This screening covered 11 crystals that contain ruthenium. Their mean nearest-neighbour distance and minimum direct gap were computed with PBE in Quantum ESPRESSO 7.5 and are collected in the table.

```
crystal       structure  mean nearest-neighbour distance (Å)  minimum direct gap (eV)
In3Ru          P4_2/mnm                                 2.69                    0.595
NbRuSb     half-Heusler                                 2.68                    1.426
TiAl2Ru           F-43m                                 2.66                    0.426
RuSe2              Pa-3                                 2.49                    0.605
RuSi              P2_13                                 2.39                    0.326
RuGe        zinc blende                                 2.38                    0.327
RuP2               Pnnm                                 2.29                    0.955
RuP4                P-1                                 2.22                    1.329
Sr2RuMoO6          I4/m                                 2.09                    0.374
Nb2RuWO8           Cmm2                                 2.00                    0.235
RuSO             Pmn2_1                                 1.89                    1.268
```

Knowing the mean nearest-neighbour distance of a crystal in this set tells us little about its minimum direct gap. Although the mean nearest-neighbour distance of NbRuSb (2.68 Å) is close to that of TiAl2Ru (2.66 Å), their minimum direct gap differs clearly, at 1.426 eV and 0.426 eV. Nb2RuWO8 and NbRuSb mark the lower and upper limits of the minimum direct gap, with 0.235 eV and 1.426 eV respectively.